## Table of Young's modulus, Poisson's ratio and basal-plane lattice thermal conductivity at 300 K for crystals of space group I-4m2 that contain arsenic

Listed below are 6 crystals of space group I-4m2 that contain arsenic with their Young's modulus, Poisson's ratio and basal-plane lattice thermal conductivity at 300 K. All values were computed with PBEsol using the unnamed plane-wave code. Calculations of this kind do not show whether all of these crystals can be made. Some of them exist only on paper.

```
crystal      Young's modulus (GPa)  Poisson's ratio  basal-plane lattice thermal conductivity at 300 K (W/(m K))
In2CuAsTe2                   58.56             0.31                                                          9.8
In2CuAsSe2                   62.05             0.33                                                          8.2
GaIn2SbAs2                   66.64             0.29                                                          8.8
In2CuAsS2                    66.89             0.33                                                          7.2
GaIn2As2P                    83.01             0.28                                                         23.5
AlGa2In2As5                  87.28             0.27                                                         17.7
```

- Crystals with a higher basal-plane lattice thermal conductivity at 300 K tend to have a lower Poisson's ratio.
- Counter to this, In2CuAsTe2 combines a higher basal-plane lattice thermal conductivity at 300 K than GaIn2SbAs2 (9.8 W/(m K) against 8.8 W/(m K)) with a higher Poisson's ratio (0.31 against 0.29).
- In the series In2CuAsS2 7.2 W/(m K), In2CuAsSe2 8.2 W/(m K), In2CuAsTe2 9.8 W/(m K), only one element changes, descending its group, and the basal-plane lattice thermal conductivity at 300 K rises at every step.
- Mean basal-plane lattice thermal conductivity at 300 K: 16.7 W/(m K) for the 3 crystals that contain gallium, 8.4 W/(m K) for the rest.